Crystals of space group R-3m: formation energy and bulk modulus

This data set lists the formation energy and bulk modulus of 12 crystals of space group R-3m, all calculated with LDA in SIESTA 5.4.2.

```
crystal    formation energy (eV/atom)  bulk modulus (GPa)
BeAu                             0.09                 174
ZrAg                             0.04                 117
InAuSe2                         −0.21                  86
InAgSe2                         −0.33                  81
Bi2Se3                          −0.42                  52
Ti3Pb2S2                        −0.75                  77
NbInS4                          −0.85                  90
CaCN2                           −1.18                  83
InAuO2                          −1.21                 148
Zn3CdCl8                        −1.32                  31
Sc2Te2Se                        −1.41                  41
Mg2ZnCdO4                       −2.43                 179
```

Comparing the formation energy with the bulk modulus across the table, no clear pattern appears. For the 3 crystals in the table that contain gold, the bulk modulus averages 136 GPa, while the remaining crystals average 83 GPa.